# Band gap, formation energy and effective electron mass for a set of crystals that contain silicon

The band gap, formation energy and effective electron mass given here for 11 crystals that contain silicon came from PBE calculations run in Quantum ESPRESSO 7.5. Unlike the other columns, the mean atomic mass came directly from the formula of each crystal.

```json
[
  {"crystal": "SiGe3SnPbN8", "structure": "Pm", "band gap (eV)": 0.6, "mean atomic mass (u)": 48.85, "formation energy (eV/atom)": 0.15, "electron mass (mₑ)": 0.222},
  {"crystal": "Ge2SiN4", "structure": "Cc", "band gap (eV)": 2.4, "mean atomic mass (u)": 32.77, "formation energy (eV/atom)": -0.30, "electron mass (mₑ)": 0.287},
  {"crystal": "Si5GeN8", "structure": "Pm", "band gap (eV)": 3.9, "mean atomic mass (u)": 23.22, "formation energy (eV/atom)": -0.91, "electron mass (mₑ)": 0.463},
  {"crystal": "Hf3Si3N8", "structure": "Imm2", "band gap (eV)": 1.4, "mean atomic mass (u)": 52.27, "formation energy (eV/atom)": -1.05, "electron mass (mₑ)": 0.438},
  {"crystal": "Zr3Si3N8", "structure": "P-6", "band gap (eV)": 2.1, "mean atomic mass (u)": 33.57, "formation energy (eV/atom)": -1.09, "electron mass (mₑ)": 0.468},
  {"crystal": "Li4Cd2SiGeO8", "structure": "C2", "band gap (eV)": 2.7, "mean atomic mass (u)": 30.08, "formation energy (eV/atom)": -1.94, "electron mass (mₑ)": 0.452},
  {"crystal": "Li2ZnSiGeO6", "structure": "P2", "band gap (eV)": 3.5, "mean atomic mass (u)": 25.09, "formation energy (eV/atom)": -2.05, "electron mass (mₑ)": 0.486},
  {"crystal": "Al2In2SiO8", "structure": "C2/m", "band gap (eV)": 1.7, "mean atomic mass (u)": 33.82, "formation energy (eV/atom)": -2.20, "electron mass (mₑ)": 0.321},
  {"crystal": "Si3SnO8", "structure": "Imm2", "band gap (eV)": 3.1, "mean atomic mass (u)": 27.58, "formation energy (eV/atom)": -2.24, "electron mass (mₑ)": 0.355},
  {"crystal": "Li2ZnSi2O6", "structure": "P2", "band gap (eV)": 4.1, "mean atomic mass (u)": 21.04, "formation energy (eV/atom)": -2.38, "electron mass (mₑ)": 0.534},
  {"crystal": "Mg2TiSiO6", "structure": "Cm", "band gap (eV)": 2.1, "mean atomic mass (u)": 22.06, "formation energy (eV/atom)": -2.71, "electron mass (mₑ)": 2.582}
]
```

A higher mean atomic mass tended to go with a smaller effective electron mass in this table. An example that did not follow was Hf3Si3N8 against Ge2SiN4. The mean atomic mass was 52.27 u for Hf3Si3N8 and 32.77 u for Ge2SiN4, yet the effective electron mass of Hf3Si3N8 (0.438 mₑ) was larger than that of Ge2SiN4 (0.287 mₑ).